Below are 7 crystals that contain silver with their volume per atom and bulk modulus. The values come from calculations with EAM, run in LAMMPS 22 Jul 2025.

```
crystal   structure  volume per atom (Å³)  bulk modulus (GPa)
NiCu2Ag        P4mm                 13.34              112.88
TiCu4Ag       F-43m                 13.86              113.57
CuAg3    Cu3Au type                 15.80              119.03
Cu2AgPt          P2                 13.64              132.52
AgAu3Pt          P1                 16.40              153.45
AgW4         I4/mmm                 16.39              258.48
AgW3           R-3m                 16.60              259.88
```

The bulk modulus ranges from 112.88 GPa for NiCu2Ag to 259.88 GPa for AgW3. Crystals with a larger volume per atom mostly have a higher bulk modulus.

Compare TiCu4Ag and Cu2AgPt. TiCu4Ag has a larger volume per atom, 13.86 Å³ against 13.64 Å³. Yet its bulk modulus is lower, 113.57 GPa against 132.52 GPa. For AgAu3Pt, the volume per atom is 16.40 Å³ and the bulk modulus is 153.45 GPa. For AgW4, they are 16.39 Å³ and 258.48 GPa. So the volume per atom matches closely, but the bulk modulus clearly differs.